**Mean nearest-neighbour distance and density for a set of crystals that contain oxygen**

We report the mean nearest-neighbour distance and density of 11 crystals that contain oxygen, calculated at the rigid-ion Morse level with LAMMPS 22 Jul 2025. The formula alone determines the mean atomic mass listed in the table.

```json
[
  {"crystal": "TiSi3O8 (P-3m1)", "mean atomic mass (u)": 21.68, "mean nearest-neighbour distance (Å)": 1.6406, "density (g/cm³)": 1.95},
  {"crystal": "LiAlO2 (P3m1)", "mean atomic mass (u)": 16.48, "mean nearest-neighbour distance (Å)": 1.7521, "density (g/cm³)": 2.83},
  {"crystal": "BaCa3Zr4O12 (P-42m)", "mean atomic mass (u)": 40.72, "mean nearest-neighbour distance (Å)": 2.1821, "density (g/cm³)": 4.93},
  {"crystal": "LiCuO (I4/mmm)", "mean atomic mass (u)": 28.83, "mean nearest-neighbour distance (Å)": 1.8939, "density (g/cm³)": 4.04},
  {"crystal": "NiO (zinc blende)", "mean atomic mass (u)": 37.35, "mean nearest-neighbour distance (Å)": 1.9761, "density (g/cm³)": 5.22},
  {"crystal": "MgZn3O4 (Pmm2)", "mean atomic mass (u)": 35.56, "mean nearest-neighbour distance (Å)": 1.9652, "density (g/cm³)": 5.02},
  {"crystal": "TiNiO3 (R-3)", "mean atomic mass (u)": 30.91, "mean nearest-neighbour distance (Å)": 1.9243, "density (g/cm³)": 4.94},
  {"crystal": "Sr4Zr3TiO12 (Im-3m)", "mean atomic mass (u)": 43.20, "mean nearest-neighbour distance (Å)": 2.1978, "density (g/cm³)": 5.19},
  {"crystal": "SrZrO3 (Pnma)", "mean atomic mass (u)": 45.37, "mean nearest-neighbour distance (Å)": 2.1952, "density (g/cm³)": 5.37},
  {"crystal": "MgZnO2 (Amm2)", "mean atomic mass (u)": 30.42, "mean nearest-neighbour distance (Å)": 2.0892, "density (g/cm³)": 5.44},
  {"crystal": "Si3GeO8 (P3)", "mean atomic mass (u)": 23.74, "mean nearest-neighbour distance (Å)": 1.6153, "density (g/cm³)": 2.24}
]
```

Where the mean nearest-neighbour distance is larger, the mean atomic mass is usually higher too. This does not hold for LiAlO2 and Si3GeO8: LiAlO2 has the larger mean nearest-neighbour distance (1.7521 Å against 1.6153 Å), but its mean atomic mass is lower (16.48 u against 23.74 u).